The following table gives calculated values of maximum atomic spin moment, surface energy and density of states near the Fermi level for 6 films with (111) faces. All calculations used PBEsol and were run in Quantum ESPRESSO.

```
crystal,crystal structure,film,max. spin moment of an atom (μB),surface energy (J/m²),DOS within 0.2 eV of the Fermi level (states/eV per atom)
Fe3Ni(111),Cu3Au type,10.0 Å,2.65,2.509,1.2
Ni(111),fcc,12.0 Å,0.73,2.317,1.8
AlCo3(111),Cu3Au type,8.1 Å,1.60,2.051,1.3
MnPt3(111),Cu3Au type,4.5 Å,3.94,2.008,1.1
Fe3Ge(111),Cu3Au type,4.1 Å,2.33,1.866,1.1
K2MoCl6(111),Fm-3m,11.2 Å,1.27,0.071,0.6
```

As a rule, though not without exception, a crystal with a higher surface energy also has a higher density of states near the Fermi level. An exception: Fe3Ni(111) has a higher surface energy than Ni(111) (2.509 J/m² and 2.317 J/m²), but the density of states near the Fermi level of Fe3Ni(111), 1.2 states/eV per atom, is lower than that of Ni(111), 1.8 states/eV per atom. Reading down the surface energy column, the highest value is that of Fe3Ni(111), 2.509 J/m², and the lowest value is that of K2MoCl6(111), 0.071 J/m².